# Computed work function and density of states near the Fermi level of films with (001) faces

For 17 films with (001) faces, the following table gives the work function and density of states near the Fermi level. These values come from calculations with PBEsol, carried out in Quantum ESPRESSO 7.5. The structures used here were not relaxed with the same method but had been relaxed beforehand with PBE.

| crystal | crystal structure | film | work function (eV) | DOS within 0.2 eV of the Fermi level (states/eV per atom) |
|---|---|---|---|---|
| Pd(001) | fcc | 17.7 Å | 5.2 | 2.276 |
| Mo(001) | bcc | 12.6 Å | 3.9 | 0.865 |
| TiSiGe(001) | C2/c | 4.4 Å | 4.0 | 0.764 |
| TaSi2(001) | Fddd | 13.0 Å | 4.4 | 0.612 |
| In(001) | – | 12 Å, In at the surface | 3.8 | 0.536 |
| PdSe2(001) | Pa-3 | 12.5 Å | 5.0 | 0.454 |
| Al2Pd3Pt(001) | – | 7 Å, Pt at the surface | 5.0 | 0.431 |
| NiSi(001) | P2_13 | 4.5 Å | 4.8 | 0.414 |
| Zr2TiN3(001) | I4/mmm | 6.8 Å | 2.2 | 0.412 |
| NbC(001) | rock salt | 9.0 Å | 3.7 | 0.411 |
| HfTi2CN2(001) | Immm | 13.9 Å | 3.3 | 0.401 |
| GaAu(001) | Pnma | 12.9 Å | 4.4 | 0.336 |
| Cu(001) | fcc | 5.5 Å | 4.7 | 0.331 |
| PdSi(001) | P2_13 | 7.3 Å | 4.6 | 0.325 |
| Al2CuAgAu(001) | – | 9 Å, Au at the surface | 4.6 | 0.325 |
| TaB(001) | rock salt | 18.4 Å | 4.9 | 0.190 |
| HfC(001) | – | 9 Å, Hf at the surface | 4.1 | 0.156 |

Comparing the density of states near the Fermi level with the work function across the table, we find no consistent pattern connecting them. If we separate out the 3 crystals that contain titanium, their mean work function is 3.2 eV, while the others average 4.5 eV.